For 10 crystals that contain manganese, this entry gives density, maximum atomic spin moment and mean nearest-neighbour distance as obtained from PBEsol calculations in VASP 6.6.1. Mean atomic masses in the table come directly from the formulas, not from the calculations.

\begin{tabular}{lrrrrr}
\hline
crystal & structure & density (g/cm³) & max. spin moment of an atom (μB) & mean nearest-neighbour distance (Å) & mean atomic mass (u) \\
\hline
Mn9Cu3CN2 & P-3m1 & 7.7 & 1.9 & 2.021 & 48 \\
Zr4MnAl7 & Amm2 & 4.9 & 2.4 & 2.700 & 51 \\
K2MnAgF6 & Fm-3m & 3.9 & 3.8 & 2.189 & 35 \\
LaMnSi & P4/nmm & 6.2 & 1.8 & 2.599 & 74 \\
MnCd2Te2Se & Imm2 & 5.5 & 4.2 & 2.671 & 102 \\
MnFe2Sn & P4/mmm & 9.3 & 2.8 & 2.548 & 71 \\
KMnSe2 & R3m & 4.5 & 3.8 & 2.742 & 63 \\
MgMnTe2 & Cm & 4.4 & 4.1 & 2.700 & 84 \\
Nb4MnC2S4 & P2/m & 6.3 & 1.7 & 2.240 & 53 \\
MgMn2O4 & I4\_1/a & 4.4 & 3.6 & 1.932 & 28 \\
\hline
\end{tabular}

In most cases, a crystal whose mean atomic mass is higher also has a larger mean nearest-neighbour distance. Compared with KMnSe2, MnCd2Te2Se has a higher mean atomic mass, 102 u against 63 u. Even so, its mean nearest-neighbour distance of 2.671 Å is smaller than that of KMnSe2, 2.742 Å.